Mean nearest-neighbour distances of crystals that contain yttrium

For 15 crystals that contain yttrium, the table reports mean nearest-neighbour distances as obtained from calculations with PBEsol. These calculations were carried out in VASP. The mean atomic mass is not a calculated result. It follows directly from the chemical formula.

\begin{tabular}{lrrr}
\hline
crystal & structure & mean atomic mass (u) & mean nearest-neighbour distance (Å) \\
\hline
Y2NiIr & Heusler & 107.18 & 2.913 \\
YTaGa2As2 & F222 & 93.19 & 2.723 \\
GdYTe2 & P-6m2 & 125.34 & 3.083 \\
Y2AlGaN4 & Imma & 41.32 & 2.198 \\
YGa3N4 & P3m1 & 44.26 & 1.978 \\
YNiIr & Imma & 113.27 & 2.684 \\
YMnO3 & P6\_3/mmc & 38.37 & 1.976 \\
Y2Mg3Ag5 & Amm2 & 79.01 & 2.728 \\
YSc3Al2N6 & C2/m & 30.15 & 2.104 \\
YH3C3O6 & R3m & 17.23 & 1.279 \\
YAu2Si2 & I4/mmm & 107.80 & 2.563 \\
Y2ScAlO6 & P4/mmm & 34.57 & 2.028 \\
YHfNO2 & Pmma & 62.68 & 2.079 \\
Y2PBr2Cl & P4/mmm & 67.34 & 2.746 \\
NaLi2Y3S6 & C2/m & 41.33 & 2.703 \\
\hline
\end{tabular}

The data show a tendency for the mean atomic mass and the mean nearest-neighbour distance to move together. A crystal with a higher mean atomic mass mostly has a larger mean nearest-neighbour distance. YNiIr runs against this tendency when compared with Y2PBr2Cl. Its mean atomic mass is higher, with 113.27 u as opposed to 67.34 u. Its mean nearest-neighbour distance, however, is smaller, with 2.684 Å as opposed to 2.746 Å.

The tendency also fails for YGa3N4 and YSc3Al2N6. Of the two, YGa3N4 has the higher mean atomic mass, at 44.26 u, while YSc3Al2N6 has 30.15 u. The mean nearest-neighbour distance of YGa3N4, at 1.978 Å, is smaller than that of YSc3Al2N6, at 2.104 Å. GdYTe2 shows the largest mean nearest-neighbour distance in the table, with 3.083 Å. YH3C3O6 lies at the other end, with 1.279 Å.